The table reports mean nearest-neighbour distance and density for 10 crystals that contain antimony. These values were not measured but calculated, with PET-OMat-S in UPET 0.3.1. Unlike the other quantities, the mean atomic mass was not calculated but derived from the formula.

```
crystal             mean nearest-neighbour distance (Å)  density (g/cm³)  mean atomic mass (u)
MnCuSb (I-4m2)                                    2.644              7.0                  80.1
Al3Ga2Sb5 (Cm)                                    2.694              4.6                  82.9
Mo3Sb7 (Im-3m)                                    2.841              8.4                 114.0
Al4Sb3As (Cm)                                     2.594              4.0                  68.5
VPb2SbO6 (P4/mmm)                                 2.147              8.5                  68.3
B3SbN2 (P3m1)                                     1.703              5.1                  30.4
Ag3SbS3 (R3c)                                     2.445              5.4                  77.4
GaIn2Sb2As (P3m1)                                 2.697              5.3                 103.0
Ga2BiSb (R3m)                                     2.722              6.1                 117.5
Mn3Ni2PtSb3 (P3m1)                                2.568              8.5                  93.6
```

The mean nearest-neighbour distance is largest for Mo3Sb7 (2.841 Å) and smallest for B3SbN2 (1.703 Å). In most cases, the mean atomic mass is higher where the mean nearest-neighbour distance is larger. An exception to this tendency is provided by MnCuSb and Mn3Ni2PtSb3: MnCuSb has the larger mean nearest-neighbour distance of the two (2.644 Å against 2.568 Å), yet its mean atomic mass (80.1 u) is lower than that of Mn3Ni2PtSb3 (93.6 u).